Band gaps for a set of crystals of space group Pm that contain phosphorus

So far, 7 crystals of space group Pm that contain phosphorus have been calculated with rSCAN in VASP 6.6.1, and their band gaps are listed in the table. Before these calculations, all structures were relaxed with PBEsol. As for the mean atomic mass, it is given by the formula rather than computed.

| crystal | band gap (eV) | mean atomic mass (u) |
|---|---|---|
| Fe3NiP4 | 0.00 | 44 |
| Al4Sb2AsP | 0.79 | 57 |
| Al6AsP5 | 1.71 | 33 |
| Al2Ga2PN3 | 0.25 | 33 |
| Ga5InAs4P2 | 1.01 | 69 |
| AlGa2InAsP3 | 1.35 | 56 |
| Be2Si2As3P | 0.00 | 41 |

Of the crystals listed, 4 contain aluminium. Their mean band gap is 1.02 eV, while the remaining ones average 0.34 eV. Across these crystals, band gap does not follow mean atomic mass in any obvious way.